Bulk modulus and band gap in crystals of two elements, computed values

Using the unnamed code with PBE+D3(BJ), bulk modulus and band gap were calculated for 6 crystals of two elements. The table gives the results. Mean atomic masses come from the formulas, not from the calculations.

| crystal | structure | bulk modulus (GPa) | mean atomic mass (u) | band gap (eV) |
|---|---|---|---|---|
| HfB2 | AlB2 type | 259 | 66.7 | 0.00 |
| Al2Cu | I4/mcm | 111 | 39.2 | 0.00 |
| K2S | antifluorite | 20 | 36.8 | 2.45 |
| ZnF2 | rutile | 101 | 34.5 | 3.53 |
| TiAl3 | I4/mmm | 115 | 32.2 | 0.00 |
| Li2Se | antifluorite | 39 | 31.0 | 2.91 |

Broadly, where the band gap is larger, the bulk modulus is lower. Not every pair fits. ZnF2 has 3.53 eV for the band gap and K2S has 2.45 eV, but the bulk modulus of ZnF2 (101 GPa) is higher than that of K2S (20 GPa).

Band gaps calculated with PBE+D3(BJ) are usually smaller than measured ones.